Ionisation energy, electron affinity and minimum direct gap for films that contain lithium: calculated values

The table below lists ionisation energy, electron affinity and minimum direct gap for 11 films that contain lithium, all calculated with HSE06@PBE in GPAW 26.7.0. The structures used here had already been relaxed with r2SCAN.

```
crystal         crystal structure    film  ionisation energy (eV)  electron affinity (eV)  minimum direct gap (eV)
Li4HN(001)                 I4_1/a   7.4 Å                    3.22                     1.3                     2.12
LiMgAs(110)          half-Heusler   8.8 Å                    4.94                     2.8                     2.16
LiInSe2(010)               Pna2_1  12.6 Å                    6.63                     3.9                     2.72
Li2GePbS4(100)              I-42m  13.0 Å                    6.80                     4.0                     2.89
LiInO2(110)              I4_1/amd   7.7 Å                    6.41                     3.6                     2.95
LiGaO2(100)                Pna2_1   8.1 Å                    6.99                     3.3                     3.68
Li2HCl(11-20)                R-3m   5.0 Å                    5.87                     1.5                     4.43
LiHC2O2(010)                  P-1  14.1 Å                    7.25                     2.8                     4.49
Li2GeO3(100)               Cmc2_1  14.5 Å                    7.50                     1.9                     5.67
LiCl(110)               rock salt  14.3 Å                    7.71                     1.3                     6.40
Li2SO4(100)                P2_1/c   8.1 Å                    8.47                     0.9                     7.58
```

The minimum direct gap runs from 2.12 eV for Li4HN(001) up to 7.58 eV for Li2SO4(100). If you compare crystals two at a time, the one with the higher ionisation energy mostly also has the larger minimum direct gap. Look at Li2GePbS4(100) and Li2HCl(11-20) to see that the rule is not strict: Li2GePbS4(100) has a higher ionisation energy (6.80 eV against 5.87 eV), but a smaller minimum direct gap (2.89 eV against 4.43 eV).